This table collects calculated minimum optical phonon frequency and elastic constant C13 for 12 crystals that contain oxygen. The calculations used PET-OMat-S and were carried out in UPET.

```
crystal     structure  min. optical phonon at Γ (cm⁻¹)  C13 (GPa)
VFeO3             R32                              157      127.9
Li2TaAsO6         R-3                              109      115.4
BaZrAl2O6      P4/mmm                             -256      107.2
VCu4O4            I-4                               88      101.9
Ba2NbAlO6      P4/mmm                              106       99.8
Ca2TiCoO6      P4/mmm                             -181       96.8
Sr2ZnOsO6      P4/mmm                             -136       91.4
TiAl2BiO6          R3                              125       81.2
MgSiO3            R-3                              266       68.1
SrLuFe2O5      P4/mmm                              -35       63.9
Li2TiZnO4       P-6m2                               37       60.0
SrFeSnAsO6         R3                               65       31.7
```

MgSiO3 shows the highest minimum optical phonon frequency in the table (266 cm⁻¹). The lowest minimum optical phonon frequency belongs to BaZrAl2O6 (-256 cm⁻¹). Sorting by elastic constant C13 does not produce any recognizable order in the minimum optical phonon frequency.

Negative phonon frequencies in the table correspond to imaginary modes. They mark the structure as unstable in the form considered here.